Results for crystals that contain rubidium: minimum direct gaps

Here we turn to 11 crystals that contain rubidium. Their minimum direct gaps, as listed in the table, come from calculations with LDA performed in SIESTA. For the structures themselves, a prior relaxation with PBEsol was used. Only the mean atomic mass is independent of the calculations. It is obtained from the formula of each crystal.

```
crystal,mean atomic mass (u),minimum direct gap (eV)
Rb2CaHfSe4 (C2/m),88.2,0.93
Rb2Pd3Se4 (Fddd),89.6,0.97
Rb2AgSb (Cmcm),100.1,1.17
Rb2GeSe3 (C2/m),80.1,1.44
RbAuO (I4/mmm),99.5,1.46
RbInS2 (I-42d),66.1,1.83
Rb2TeI3Cl3 (R3m),87.3,1.88
Rb2TaNbO6 (Pmm2),54.1,2.79
Rb3ZnCl5 (I4/mcm),55.4,4.19
CsRbBi2F8 (P2/m),65.7,4.47
Rb3Ca2Cl7 (I4/mmm),48.7,4.89
```

No crystal in the table exceeds Rb3Ca2Cl7 in minimum direct gap (4.89 eV), and none falls below Rb2CaHfSe4 (0.93 eV). Broadly speaking, minimum direct gap and mean atomic mass move in opposite directions: the crystals whose minimum direct gap is larger mostly show a lower mean atomic mass. The tendency is not without exceptions. Thus Rb2AgSb has a larger minimum direct gap than Rb2CaHfSe4 (1.17 eV against 0.93 eV), yet its mean atomic mass is higher: 100.1 u compared with 88.2 u. Averaged over the 3 crystals that contain chlorine, the minimum direct gap is 3.65 eV, whereas the others average 1.88 eV. Some of the crystals considered here exist only on paper. The calculations say nothing about whether each can be made.